The band gaps of 9 crystals of two elements follow. They were calculated with VASP, using G0W0@PBEsol. Structures: relaxed first with PBE+D3(BJ), a separate method. Mean atomic mass comes from the chemical formula alone, not from the calculations.

| crystal | structure | band gap (eV) | mean atomic mass (u) |
|---|---|---|---|
| AsF5 | I4/m | 8.164 | 28.3 |
| BeBr2 | Ibam | 7.585 | 56.3 |
| BiF5 | I4/m | 4.722 | 50.7 |
| SbI3 | R-3 | 2.713 | 125.6 |
| GeS2 | P4_2/nmc | 2.280 | 45.6 |
| InS | P-6m2 | 1.340 | 73.4 |
| MgTe | rock salt | 1.197 | 76.0 |
| CdS | rock salt | 0.846 | 72.2 |
| Bi2Te3 | R-3m | 0.452 | 160.2 |

As a rule, the mean atomic mass is lower where the band gap is larger. The rule is not strict. Compare SbI3 and CdS. The band gap of SbI3 is larger: 2.713 eV against 0.846 eV. But its mean atomic mass is higher: 125.6 u against 72.2 u. BeBr2 is also an exception. Its band gap is larger than that of GeS2, 7.585 eV against 2.280 eV. Yet its mean atomic mass is higher: 56.3 u against 45.6 u. For the 3 crystals that contain sulfur, the band gap averages 1.489 eV. The remaining crystals average 4.139 eV.